**Crystals that contain lead: band gap and density**

Values of band gap and density for 8 crystals that contain lead follow. They were calculated with r2SCAN in VASP 6.6.1. The mean atomic mass is not calculated but follows from the formula.

| crystal | structure | band gap (eV) | mean atomic mass (u) | density (g/cm³) |
|---|---|---|---|---|
| Si2GePbO8 | C2/m | 2.0 | 39 | 6.710 |
| PbSO3 | P2_1/m | 3.8 | 57 | 6.490 |
| ZrNbPb2O6 | P4/mmm | 0.0 | 69 | 8.296 |
| Pb2SeS3 | Fmm2 | 0.2 | 98 | 6.607 |
| Sn2Pb3Se2S3 | C2/m | 0.2 | 111 | 6.854 |
| Cd2Pb2TeSe2S | Pm | 0.6 | 120 | 7.242 |
| Cs2Pb2I3Br3 | Pmc2_1 | 3.0 | 130 | 5.035 |
| SnPbTeSe | P4/mmm | 0.0 | 133 | 7.120 |

The highest density belongs to ZrNbPb2O6, at 8.296 g/cm³. The lowest density belongs to Cs2Pb2I3Br3, at 5.035 g/cm³. On the whole, the density is lower where the band gap is larger. Cd2Pb2TeSe2S is an exception: its band gap is larger than that of Pb2SeS3 (0.6 eV against 0.2 eV), yet its density is higher (7.242 g/cm³ against 6.607 g/cm³).